**Crystals that contain niobium: calculated minimum optical phonon frequency, elastic constant C13 and Poisson's ratio**

The table below lists the minimum optical phonon frequency, elastic constant C13 and Poisson's ratio of 15 crystals that contain niobium, all calculated with PBEsol in the unnamed plane-wave code.

\begin{tabular}{lrrrr}
\hline
crystal & structure & min. optical phonon at Γ (cm⁻¹) & C13 (GPa) & Poisson's ratio \\
\hline
ZrNbCN & I4\_1md & 157 & 113 & 0.2351 \\
Zr2NbCN2 & I4mm & 163 & 112 & 0.2449 \\
HfNbV2N4 & P4/mmm & -48 & 105 & 0.2591 \\
Nb4CN2 & I4/mmm & 154 & 136 & 0.2652 \\
Nb2Mo3N5 & P-6m2 & 95 & 215 & 0.2654 \\
NbWO4 & I-4m2 & 142 & 36 & 0.2825 \\
ZrNbN & P3m1 & 141 & 122 & 0.2999 \\
Sr2TiNbO6 & I4/m & 22 & 113 & 0.3247 \\
Nb4W5 & P-3m1 & 110 & 192 & 0.3270 \\
NbPt2Mo5 & P-4m2 & 75 & 160 & 0.3442 \\
TaNbC2 & P-6 & 99 & 209 & 0.3520 \\
Nb2V3Mo & R-3m & 174 & 169 & 0.3608 \\
HfNbC & R3m & 159 & 111 & 0.3729 \\
KScNb2O6 & P4/mmm & -168 & 93 & 0.3927 \\
NbVMo & I4mm & 196 & 150 & 0.3989 \\
\hline
\end{tabular}

At one end of the range sits NbVMo, whose minimum optical phonon frequency is 196 cm⁻¹, and at the other end sits KScNb2O6, with −168 cm⁻¹. Across this set, knowing the minimum optical phonon frequency of a crystal says little about its elastic constant C13. NbWO4 and ZrNbN differ little in minimum optical phonon frequency, at 142 cm⁻¹ and 141 cm⁻¹, but clearly in elastic constant C13, at 36 GPa and 122 GPa. Taken as a group, the 3 crystals that contain oxygen average −1 cm⁻¹ in minimum optical phonon frequency, against 123 cm⁻¹ for all other entries. Where the phonon table shows a negative frequency, this denotes an imaginary frequency, so the structure cannot be considered stable in this form.